This table holds surface energy and mean nearest-neighbour distance of 10 films with (100) faces. None of it is measured. I calculated everything with MACE-MPA-0 in MACE.

```
crystal         crystal structure    film  surface energy (J/m²)  mean nearest-neighbour distance (Å)
ScPO4(100)                    I-4  14.3 Å                  0.861                               1.6021
GeO2(100)                    Pbcn   8.8 Å                  1.449                               1.8557
ZrTiO4(100)                  C2/m  12.2 Å                  0.845                               1.9212
NiSi(100)                    Pnma   5.0 Å                  1.994                               2.2822
RuAsP(100)                 Pmn2_1   7.3 Å                  1.407                               2.3239
Ga2SbP(100)                Pmn2_1   8.3 Å                  0.376                               2.4319
BaFe2As2(100)              I4/mmm   4.0 Å                  0.934                               2.5593
BaCuRuAs2(100)              I-4m2   8.3 Å                  0.645                               2.5694
WSiGe(100)                   I4mm  11.4 Å                  2.238                               2.5885
AlGa4Sb5(100)                Imm2   4.4 Å                  0.392                               2.6419
```

I find no clear relation between the surface energy and the mean nearest-neighbour distance in this table. Of all entries, AlGa4Sb5(100) has the largest mean nearest-neighbour distance (2.6419 Å) and ScPO4(100) the smallest (1.6021 Å).